**Computed density of states near the Fermi level and work function across a set of films with (001) faces that contain palladium**

Using the unnamed code, the density of states near the Fermi level and work function of the 10 films with (001) faces that contain palladium collected in this table were computed with PBEsol.

```
crystal          crystal structure                     film  DOS within 0.2 eV of the Fermi level (states/eV per atom)  work function (eV)
V4Pd5(001)                  I4/mmm                    3.7 Å                                                      1.203                 4.6
Ni4PdSi5(001)                    –  14 Å, Pd at the surface                                                      0.335                 4.6
NiPdSiGe(001)                 P2_1                   11.1 Å                                                      0.516                 4.6
PdSi(001)                        –  12 Å, Si at the surface                                                      0.400                 4.6
Co2PdRuSi4(001)                  –   9 Å, Pd at the surface                                                      0.638                 4.6
V8Pd5Pt5(001)                    –   7 Å, Pt at the surface                                                      1.093                 4.8
AlInPd16(001)                    –   8 Å, In at the surface                                                      1.213                 5.1
AlPd16Si(001)                    –   8 Å, Si at the surface                                                      1.216                 5.1
AlGaPd16(001)                    –   8 Å, Ga at the surface                                                      1.232                 5.1
Pd(001)                        fcc                    5.8 Å                                                      2.219                 5.3
```

The lowest density of states near the Fermi level is found for Ni4PdSi5(001) (0.335 states/eV per atom), the highest density of states near the Fermi level for Pd(001) (2.219 states/eV per atom). Moving to entries with a larger work function, one usually finds that the density of states near the Fermi level is higher as well. An exception is V8Pd5Pt5(001): its work function (4.8 eV) is larger than that of V4Pd5(001) (4.6 eV), yet its density of states near the Fermi level, 1.093 states/eV per atom, is lower than that of V4Pd5(001) (1.203 states/eV per atom).